Distance to the site's neighbours and change in volume per atom of point defects in crystals that contain antimony

Below are 9 point defects in crystals that contain antimony with their distance to the site's neighbours and change in volume per atom, calculated with PBE+D3(BJ) using VASP 6.6.1.

```
crystal,crystal structure,defect,mean distance to neighbours (Å),change in volume (%)
BiSb3Te6,R3m,16.7% P,2.722,-7.92
In3SbSe4S2,Cm,25% As,2.694,-2.11
BiSb3Te2Se4,Pm,"Si-doped, cell of 30 atoms",2.441,-1.89
BiSb5Te6,P3m1,6.67% Ge,2.777,-1.00
BiSb3Te3Se3,P1,"Pb-doped, cell of 30 atoms",3.138,-0.34
Sb2S3,R-3m,"7.14% Pb, −0.5% biaxial strain in the (0001) plane",2.925,0.12
Sb4Te5S,P1,"Br-doped, cell of 30 atoms",3.043,0.21
Sb4Te3S3,Cm,"Cl-doped, cell of 30 atoms",2.929,0.44
Sb2Te2Se,Cm,6.25% I,3.226,1.13
```

The distance to the site's neighbours mostly goes up with the change in volume per atom. Si-doped BiSb3Te2Se4 and BiSb3Te6 with 16.7% P are an exception. Si-doped BiSb3Te2Se4 has a larger change in volume per atom than BiSb3Te6 with 16.7% P (-1.89 % and -7.92 %), but a smaller distance to the site's neighbours (2.441 Å and 2.722 Å). In the table, 4 crystals contain bismuth. Their mean change in volume per atom is -2.79 %, compared with -0.04 % for the rest. The range of change in volume per atom runs from -7.92 % for BiSb3Te6 with 16.7% P up to 1.13 % for Sb2Te2Se with 6.25% I.